Calculated density and mean nearest-neighbour distance of crystals that contain hafnium

Calculations with PET-MAD-S 1.6 in UPET 0.3.1 gave the density and mean nearest-neighbour distance of 17 crystals that contain hafnium. The table shows the results. The column for mean atomic mass does not come from the calculations. It is taken from the formula.

```
crystal     structure  mean atomic mass (u)  density (g/cm³)  mean nearest-neighbour distance (Å)
Hf3N2             R3m                112.70            13.55                                 2.25
Hf2CN            Pmmn                 95.75            13.14                                 2.27
HfWMo2N4         P2/m                 76.28            12.12                                 2.19
Hf2TaNbC4        P2/m                 84.86            12.02                                 2.26
Hf4AlGa        P4/mcc                135.11            11.29                                 2.78
HfTaSi2        P2_1/m                103.90            10.88                                 2.52
ZrHf2C3          Immm                 80.71            10.54                                 2.33
HfTaSi2          Pmmm                103.90            10.44                                 2.63
ZrHfN2           R-3m                 74.43            10.38                                 2.27
ZrHfRu2N4        P2/m                 65.99            10.37                                 2.19
Hf4Co4Si7      I4/mmm                 76.42             9.31                                 2.45
HfTiSiN           R3m                 67.11             8.08                                 2.29
BaSrHf2O6       Fm-3m                 67.79             7.89                                 2.25
ZrHf2SnSe8         P1                 99.89             7.09                                 2.65
HfTeH2         P4/mmm                 77.03             6.06                                 2.16
CaHfMoO6        F-43m                 45.61             5.55                                 2.01
HfTiO4          F-43m                 48.39             2.99                                 1.83
```

Of all crystals here, Hf4AlGa has the largest mean nearest-neighbour distance, with 2.78 Å. At the other end is HfTiO4, with 1.83 Å. The mean nearest-neighbour distance tends to follow the mean atomic mass. When the mean atomic mass is higher, the mean nearest-neighbour distance is mostly larger. Hf3N2 and Hf4Co4Si7 break the pattern. The mean atomic mass is 112.70 u for Hf3N2 and 76.42 u for Hf4Co4Si7. The mean nearest-neighbour distance is 2.25 Å for Hf3N2 and 2.45 Å for Hf4Co4Si7, so that of Hf3N2 is smaller. HfTeH2 likewise goes against the tendency when set beside HfTiSiN. Its mean atomic mass of 77.03 u exceeds the 67.11 u of HfTiSiN. However, the mean nearest-neighbour distance of HfTeH2 is smaller: 2.16 Å, against 2.29 Å for HfTiSiN.